Below are 11 films with (11-20) faces that contain carbon with their surface energy and ionisation energy. All values were calculated with PBEsol using GPAW.

| crystal | crystal structure | film | surface energy (J/m²) | ionisation energy (eV) |
|---|---|---|---|---|
| Si2GeC(11-20) | R3m | 3.5 Å | 0.9 | 5.1 |
| Si3SnC4(11-20) | P3m1 | 8.0 Å | 2.2 | 5.0 |
| Si2C(11-20) | P3m1 | 6.4 Å | 1.5 | 5.0 |
| WSiC2(11-20) | P3m1 | 4.6 Å | 2.2 | 4.9 |
| SnGeSiC(11-20) | P3m1 | 3.7 Å | 0.8 | 4.8 |
| B2CS(11-20) | R3m | 7.2 Å | 1.3 | 4.8 |
| Al2CS(11-20) | P3m1 | 5.2 Å | 1.4 | 4.6 |
| VGaC2(11-20) | P6_3mc | 5.0 Å | 2.1 | 4.5 |
| SiGe6C(11-20) | P3m1 | 9.5 Å | 0.8 | 4.5 |
| VInC2(11-20) | R3m | 8.5 Å | 1.7 | 4.2 |
| Y2MgC2(11-20) | P-6m2 | 7.5 Å | 1.3 | 2.9 |

There is no clear connection between the surface energy and the ionisation energy for these crystals. Among these, Si2GeC(11-20) has the highest ionisation energy (5.1 eV) and Y2MgC2(11-20) has the lowest ionisation energy (2.9 eV).